### Work function and density of states near the Fermi level for films with (100) faces

For each of 7 films with (100) faces, the work function and density of states near the Fermi level were calculated using RPBE as implemented in VASP, and the results are collected in the following table. The structures employed here were taken from earlier relaxations performed with PBEsol.

| crystal | crystal structure | film | work function (eV) | DOS within 0.2 eV of the Fermi level (states/eV per atom) |
|---|---|---|---|---|
| Ta2NbW3(100) | – | 10 Å, Nb at the surface | 3.738 | 1.295 |
| Mn2RuGe(100) | Ama2 | 6.1 Å | 4.434 | 0.951 |
| MnP(100) | Pnma | 10.3 Å | 4.689 | 0.702 |
| AlCoAg(100) | I4mm | 5.8 Å | 4.033 | 1.100 |
| Pd2SiGe(100) | P2_1 | 14.8 Å | 4.413 | 0.350 |
| Li2Sn5(100) | P4/mbm | 15.3 Å | 3.603 | 0.414 |
| TiNiSi2(100) | Pmn2_1 | 5.7 Å | 4.303 | 0.715 |

The density of states near the Fermi level ranges from 0.350 states/eV per atom for Pd2SiGe(100) to 1.295 states/eV per atom for Ta2NbW3(100). The work function and the density of states near the Fermi level do not appear to be correlated in any obvious way for these crystals. With a work function of 4.434 eV for Mn2RuGe(100) and 4.413 eV for Pd2SiGe(100), the two crystals are almost equal in this respect, but the density of states near the Fermi level is 0.951 states/eV per atom for Mn2RuGe(100) and 0.350 states/eV per atom for Pd2SiGe(100).